### Crystals with the cubic perovskite structure: density and lattice parameter a

The table lists the density and lattice parameter a of 10 crystals with the cubic perovskite structure, calculated with PET-OMAD-S in UPET. Only the mean atomic mass is not a calculated value. It is derived from the formula.

| crystal | density (g/cm³) | mean atomic mass (u) | a (Å) |
|---|---|---|---|
| NaMgF3 | 2.896 | 20.86 | 3.9105 |
| LiZnF3 | 3.440 | 25.86 | 3.9668 |
| CaTiO3 | 3.988 | 27.19 | 3.8397 |
| SrTiO3 | 5.177 | 36.70 | 3.8898 |
| BaTiO3 | 6.168 | 46.64 | 3.9745 |
| KTaS3 | 4.734 | 63.25 | 4.8049 |
| CsCaBr3 | 3.824 | 82.54 | 5.6379 |
| LaGaSe3 | 6.064 | 89.11 | 4.9597 |
| CsSnBr3 | 4.278 | 98.27 | 5.7562 |
| RbPbI3 | 4.612 | 134.67 | 6.2354 |

The lattice parameter a is largest for RbPbI3 and smallest for CaTiO3, with values of 6.2354 Å and 3.8397 Å. Crystals with a larger lattice parameter a mostly have a higher mean atomic mass as well. NaMgF3 goes against this tendency. Its lattice parameter a is larger than that of CaTiO3 (3.9105 Å against 3.8397 Å), yet its mean atomic mass is lower (20.86 u against 27.19 u). A further case is LiZnF3 against SrTiO3: lattice parameter a of 3.9668 Å for LiZnF3 and 3.8898 Å for SrTiO3, so LiZnF3 has the larger lattice parameter a, whereas the mean atomic mass of LiZnF3 is lower (25.86 u against 36.70 u). Down the group, the lattice parameter a grows steadily (CaTiO3 3.8397 Å, SrTiO3 3.8898 Å, BaTiO3 3.9745 Å). Among the 3 crystals that contain oxygen, the lattice parameter a averages 3.9013 Å. The other crystals average 5.0388 Å.